## Point defects in crystals that contain phosphorus: gap between filled and empty levels, maximum shift of a host atom and outward shift of the neighbours

For 8 point defects in crystals that contain phosphorus, the gap between filled and empty levels, maximum shift of a host atom and outward shift of the neighbours were calculated with PBEsol in GPAW 26.7.0. The values are given below.

<table>
<tr><th>crystal</th><th>crystal structure</th><th>defect</th><th>gap between filled and empty levels (eV)</th><th>max. shift of a host atom (Å)</th><th>mean outward shift of neighbours (Å)</th></tr>
<tr><td>Al2AsP</td><td>R3m</td><td>P vacancy, cell of 27 atoms</td><td>0.0</td><td>0.583</td><td>-0.2</td></tr>
<tr><td>AlIn3P4</td><td>P-43m</td><td>P vacancy, cell of 31 atoms</td><td>0.0</td><td>0.388</td><td>-0.2</td></tr>
<tr><td>Al4AsP3</td><td>Pm</td><td>As vacancy (site 1 of 2), cell of 31 atoms</td><td>0.0</td><td>0.384</td><td>-0.3</td></tr>
<tr><td>B2PN</td><td>P3m1</td><td>N-on-P antisite, cell of 36 atoms</td><td>0.6</td><td>0.229</td><td>-0.2</td></tr>
<tr><td>Al6As5P</td><td>P3m1</td><td>Al vacancy (site 6 of 6), cell of 47 atoms</td><td>0.0</td><td>0.135</td><td>-0.1</td></tr>
<tr><td>InP</td><td>zinc blende</td><td>P-on-In antisite, cell of 32 atoms</td><td>0.4</td><td>0.117</td><td>-0.1</td></tr>
<tr><td>AlP</td><td>wurtzite</td><td>P-on-Al antisite, cell of 36 atoms</td><td>0.5</td><td>0.072</td><td>0.0</td></tr>
<tr><td>GaAlP2</td><td>P-4m2</td><td>Ga-on-Al antisite, cell of 32 atoms</td><td>1.5</td><td>0.009</td><td>0.0</td></tr>
</table>

The gap between filled and empty levels and the maximum shift of a host atom tend to move in opposite directions. An exception is the N-on-P antisite in B2PN: its gap between filled and empty levels is larger than that of the P-on-In antisite in InP (0.6 eV against 0.4 eV), yet its maximum shift of a host atom is larger (0.229 Å against 0.117 Å). Averaged over the 3 crystals that contain arsenic, the gap between filled and empty levels is 0.0 eV. Over the remaining crystals it is 0.6 eV.